## Density of states near the Fermi level, maximum zone-centre phonon frequency without LO shift and bulk modulus across crystals that contain antimony

The table below collects the density of states near the Fermi level, maximum zone-centre phonon frequency without LO shift and bulk modulus for 15 crystals that contain antimony, computed with PBEsol in VASP.

```
crystal,structure,DOS within 0.2 eV of the Fermi level (states/eV per atom),"max. phonon at Γ, no LO shift (cm⁻¹)",bulk modulus (GPa)
SrCd2SbP,P3m1,0.0,215.0,50.2
InAuSb2,P-4m2,0.5,165.5,52.3
Ga2BSbAs2,I-4m2,0.1,550.4,75.7
KNi2Sb2P2,Immm,0.4,426.7,71.0
SbSe3,P4/mmm,0.6,118.9,74.8
MnPtSb,half-Heusler,0.3,180.6,131.4
ZnAgSb,half-Heusler,0.3,149.1,77.4
Al4SbP3,R3m,0.0,436.3,74.2
AlInSbN,P3m1,0.2,661.2,71.3
LiCuSb,P6_3mc,0.5,285.5,59.6
Al2SbAs,Cm,0.4,282.0,73.3
CoAuSb4,P2/m,0.4,268.2,96.9
Al2BSb3,P3m1,0.0,547.1,61.5
GaTlSb2,P4/mmm,0.5,92.9,49.7
Al2SbAs,P-4m2,0.4,354.9,61.7
```

Of all the crystals here, MnPtSb gives the highest bulk modulus, 131.4 GPa, and GaTlSb2 the lowest bulk modulus, 49.7 GPa. There is no obvious connection in this table between the density of states near the Fermi level of a crystal and its bulk modulus.